## Calculated entropy at 298 K, minimum optical phonon frequency and elastic constant C33 of crystals of three elements

Here are the entropy at 298 K, minimum optical phonon frequency and elastic constant C33 I calculated for 7 crystals of three elements, using PET-OMAD-S as implemented in UPET.

```
crystal	entropy at 298 K (J/(K·mol of atoms))	min. optical phonon at Γ (cm⁻¹)	C33 (GPa)
MgZnTe2 (R3m)	40.01	38	72.18
ZnCd2Se3 (I-4m2)	40.92	41	71.38
AlIn2P3 (I-4m2)	28.82	64	99.84
SrCu2Si2 (I4/mmm)	30.63	92	162.26
AlIn2N3 (P-3m1)	20.02	114	410.40
LiInO2 (I4_1/amd)	21.70	138	120.39
MgZnO2 (R-3m)	18.51	174	322.48
```

The entropy at 298 K tends to move opposite to the minimum optical phonon frequency, in the sense that crystals whose minimum optical phonon frequency is higher mostly have a lower entropy at 298 K. ZnCd2Se3 and MgZnTe2 go against the trend. With a minimum optical phonon frequency of 41 cm⁻¹, ZnCd2Se3 lies above MgZnTe2 at 38 cm⁻¹, while its entropy at 298 K is higher, at 40.92 J/(K·mol of atoms) against 40.01 J/(K·mol of atoms). The 3 crystals that contain indium have a mean entropy at 298 K of 23.51 J/(K·mol of atoms), while the others average 32.52 J/(K·mol of atoms).